### Results for crystals with the zinc-blende structure: formation energy and lattice parameter a

This table gives the formation energy and lattice parameter a of 11 crystals with the zinc-blende structure. The values are results of calculations with PBEsol in Quantum ESPRESSO 7.5. The mean atomic mass depends only on the formula. It is therefore not an outcome of the calculations.

| crystal | mean atomic mass (u) | formation energy (eV/atom) | a (Å) |
|---|---|---|---|
| FeSi | 42.0 | 0.772 | 5.103 |
| TiSi | 38.0 | 0.675 | 5.719 |
| RuGe | 86.8 | 0.626 | 5.420 |
| InBi | 161.9 | 0.055 | 6.724 |
| SnS | 75.4 | -0.133 | 6.410 |
| HgS | 116.3 | -0.180 | 5.874 |
| HgO | 108.3 | -0.204 | 5.207 |
| MoN | 55.0 | -0.224 | 4.599 |
| PbS | 119.6 | -0.302 | 6.536 |
| PtSi | 111.6 | -0.355 | 5.366 |
| BeS | 20.5 | -1.116 | 4.839 |

Crystals with a higher mean atomic mass tend to have a larger lattice parameter a as well. The rule is not strict. Compare HgO and TiSi. The mean atomic mass of HgO is higher, at 108.3 u against 38.0 u. Yet its lattice parameter a is smaller: 5.207 Å against 5.719 Å. PtSi and SnS also run against the tendency. With 111.6 u, the mean atomic mass of PtSi is higher than the 75.4 u of SnS. The lattice parameter a of PtSi, at 5.366 Å, is smaller than that of SnS, at 6.410 Å. At the top of the range lies InBi, with a lattice parameter a of 6.724 Å. At the bottom lies MoN, with 4.599 Å.